To get a feel for how such data can be read, we start from a table of 9 crystals of space group P-6m2. Their elastic constant C13, formation energy, elastic constant C44 and maximum zone-centre phonon frequency without LO shift were calculated with PET-OMAD-S+D3(BJ) in UPET.

| crystal | C13 (GPa) | formation energy (eV/atom) | C44 (GPa) | max. phonon at Γ, no LO shift (cm⁻¹) |
|---|---|---|---|---|
| NaTaSeS | 41.6 | -1.20 | 51.5 | 377.73 |
| NaVSeS | 40.4 | -1.09 | 50.4 | 447.30 |
| WMoTe2S2 | 32.1 | -0.51 | 31.6 | 425.94 |
| WMo3S8 | 21.6 | -1.08 | 26.3 | 469.79 |
| AlGa3B4P4N4 | 13.3 | -0.17 | 13.7 | 978.94 |
| AlB5P6 | -2.7 | 0.41 | 11.8 | 961.06 |
| Ca2BrCl3 | 1.4 | -2.28 | 4.0 | 306.70 |
| AlBAsN | 8.5 | -0.14 | 3.5 | 949.61 |
| GaBAsN | 6.0 | 0.18 | 1.9 | 914.38 |

As a rule of thumb for this table, a higher elastic constant C13 mostly comes with a higher elastic constant C44, even if not every pair of crystals follows it. We should not expect the rule to hold for every pair. For AlBAsN and AlB5P6, the elastic constant C13 values are 8.5 GPa and -2.7 GPa, so AlBAsN has the higher one, but the elastic constant C44 values are 3.5 GPa and 11.8 GPa, and the elastic constant C44 of AlBAsN is lower. Among the crystals listed, 4 contain sulfur. Their elastic constant C44 averages 40.0 GPa, compared with 7.0 GPa for the others.